Listed below are 11 crystals of space group Cm with their density of states near the Fermi level and formation energy, as obtained from PBEsol calculations in GPAW 26.7.0. The column for the mean atomic mass is derived from the chemical formula of each crystal.

| crystal | DOS within 0.2 eV of the Fermi level (states/eV per atom) | mean atomic mass (u) | formation energy (eV/atom) |
|---|---|---|---|
| NbVSe5 | 0.42 | 77.0 | −0.33 |
| LaScTi2O6 | 0.37 | 37.6 | −3.10 |
| VMo2Si5Ge | 0.35 | 50.7 | −0.50 |
| ZrTa3WC5 | 0.33 | 87.8 | −0.59 |
| NbW2SiGe5 | 0.31 | 94.6 | −0.21 |
| FePd3B4 | 0.31 | 52.3 | −0.10 |
| NbMo2Si5Ge | 0.31 | 55.3 | −0.52 |
| TaMo2Si5Ge | 0.31 | 65.1 | −0.49 |
| SiSnC | 0.27 | 52.9 | 0.51 |
| GeSn3Pb4 | 0.17 | 157.2 | 0.19 |
| GeSn4C | 0.15 | 93.2 | 0.40 |

Among the listed crystals, the density of states near the Fermi level of NbVSe5 is highest and that of GeSn4C is lowest, with 0.42 states/eV per atom and 0.15 states/eV per atom respectively. In general, a higher formation energy goes with a lower density of states near the Fermi level in this table, although the relation does not hold for every pair.

Against this tendency, the density of states near the Fermi level of NbVSe5 (0.42 states/eV per atom) is higher than that of ZrTa3WC5 (0.33 states/eV per atom), even though the formation energy of NbVSe5 (−0.33 eV/atom) is higher than that of ZrTa3WC5 (−0.59 eV/atom). The 3 crystals that contain tin have a mean density of states near the Fermi level of 0.20 states/eV per atom, the remaining ones a mean of 0.34 states/eV per atom.